This table covers 11 crystals of space group P3m1. For each crystal it gives lattice parameter c and Fermi velocity. The values come from revTPSS calculations run in VASP 6.6.1.

| crystal | c (Å) | mean Fermi velocity (×10⁵ m/s) |
|---|---|---|
| TaVC | 4.7126 | 2.703 |
| TaNbC | 4.9581 | 3.480 |
| HfTaC | 5.0983 | 3.064 |
| HfTiCN | 5.3077 | 4.091 |
| B2SbN | 5.4306 | 4.783 |
| Ni2SeS | 5.8332 | 4.030 |
| HfTiPC | 5.8825 | 3.004 |
| Si3C | 5.8975 | 5.727 |
| HfTiAsC | 6.3474 | 2.927 |
| MnZnTeSe | 6.3880 | 3.834 |
| MnCdTeSe | 6.6798 | 3.005 |

Of all crystals in the table, Si3C has the highest Fermi velocity, with 5.727 ×10⁵ m/s. TaVC has the lowest, with 2.703 ×10⁵ m/s. The lattice parameter c does not follow the Fermi velocity in any clear way here. HfTaC and MnCdTeSe have nearly the same Fermi velocity, 3.064 ×10⁵ m/s and 3.005 ×10⁵ m/s. Their lattice parameter c differs clearly, with 5.0983 Å for HfTaC and 6.6798 Å for MnCdTeSe.